## The band gaps of crystals of space group P6_3/mmc

We calculated the band gaps of 9 crystals of space group P6_3/mmc with r2SCAN in Quantum ESPRESSO, and the results are listed below. Before these calculations, all structures were relaxed with PBE. Keep in mind that the mean atomic mass column is taken from the formula, not from the calculations.

```
crystal  band gap (eV)  mean atomic mass (u)
CaReH9            3.72                    21
SrReH9            4.14                    26
Si                0.59                    28
ScN               0.85                    29
BaReH9            4.32                    30
Ti2AlC            0.00                    34
Ti2AlN            0.00                    34
Mn3Ir             0.00                    89
Ag                0.00                   108
```

With only one element changing down its group, the band gap climbs steadily: CaReH9 3.72 eV, SrReH9 4.14 eV, BaReH9 4.32 eV. If you sort the crystals by mean atomic mass, the band gap generally falls as you go, if not at every single step. Not every crystal fits, though. BaReH9 has a higher mean atomic mass than CaReH9 (30 u against 21 u), yet a larger band gap (4.32 eV against 3.72 eV). The 3 crystals that contain rhenium have a mean band gap of 4.06 eV. The others average 0.24 eV.